Formation energy and mean nearest-neighbour distance for a set of crystals that contain molybdenum

For this exercise I calculated the formation energy and mean nearest-neighbour distance of 11 crystals that contain molybdenum with AM05, running SIESTA 5.4.2, and collected the results in the table below.

```
crystal	structure	formation energy (eV/atom)	mean nearest-neighbour distance (Å)
Tl4MoS4	P-43m	-0.290	2.690
NbMo2	CdI2 type	0.319	2.675
Mo5As4	I4/m	-0.278	2.522
Ni3Mo	Pmmn	-0.133	2.470
Pt4RuMoSi6	Pm	-0.689	2.437
HfMoN2	P3m1	-1.131	2.211
Ti3Mo3Si2C4	P3m1	-0.565	2.193
Ta3MoN2	P3m1	-0.852	2.139
Ba2NiMoO6	Fm-3m	-2.296	2.128
CsLiMoO4	F-43m	-2.285	2.035
W2MoN3	P3m1	-0.363	1.983
```

Crystals with a higher formation energy mostly have a larger mean nearest-neighbour distance as well. Among the exceptions I count W2MoN3 and HfMoN2. Here the crystal with the higher formation energy, W2MoN3 (-0.363 eV/atom against -1.131 eV/atom), has the smaller mean nearest-neighbour distance (1.983 Å against 2.211 Å). Of all entries, Tl4MoS4 has the largest mean nearest-neighbour distance, at 2.690 Å, and W2MoN3 the smallest, at 1.983 Å.